## Computed bulk modulus, shear modulus, formation energy and mean nearest-neighbour distance for crystals that contain fluorine

The table lists the bulk modulus, shear modulus, formation energy and mean nearest-neighbour distance of 11 crystals that contain fluorine, all calculated with SevenNet-l3i5 in SevenNet.

\begin{tabular}{lrrrrr}
\hline
crystal & structure & bulk modulus (GPa) & shear modulus (GPa) & formation energy (eV/atom) & mean nearest-neighbour distance (Å) \\
\hline
CaHfO2F2 & R3m & 124.7 & 58.4 & -3.603 & 2.16 \\
Ag8O3F & P-3m1 & 103.4 & 26.8 & -0.177 & 2.35 \\
MgZn3F8 & Immm & 96.0 & 36.5 & -2.658 & 2.04 \\
La2YH6F3 & R-3m & 90.8 & 23.1 & -1.695 & 2.25 \\
Mg3HgF8 & C2/m & 78.8 & 33.7 & -3.009 & 2.04 \\
Al2Cl3F3 & Fmmm & 72.8 & 46.2 & -2.340 & 2.02 \\
CsHgF3 & cubic perovskite & 48.3 & 15.6 & -2.040 & 2.53 \\
BaSr3Cl4F4 & I4mm & 44.3 & 19.7 & -3.287 & 2.74 \\
AgHF2 & R-3m & 42.1 & 4.7 & -1.334 & 1.49 \\
Ba3SrCl4F4 & I4mm & 38.5 & 15.9 & -3.298 & 2.79 \\
RbCOF3 & P2\_1/c & 12.6 & 4.4 & -2.045 & 1.63 \\
\hline
\end{tabular}

Crystals with a higher shear modulus mostly have a higher bulk modulus as well. With a shear modulus of 46.2 GPa, Al2Cl3F3 exceeds Ag8O3F (26.8 GPa) in this respect, yet the bulk modulus of Al2Cl3F3, 72.8 GPa, is lower than that of Ag8O3F, 103.4 GPa. Among these crystals, CaHfO2F2 has the highest bulk modulus, at 124.7 GPa, while RbCOF3 has the lowest, at 12.6 GPa.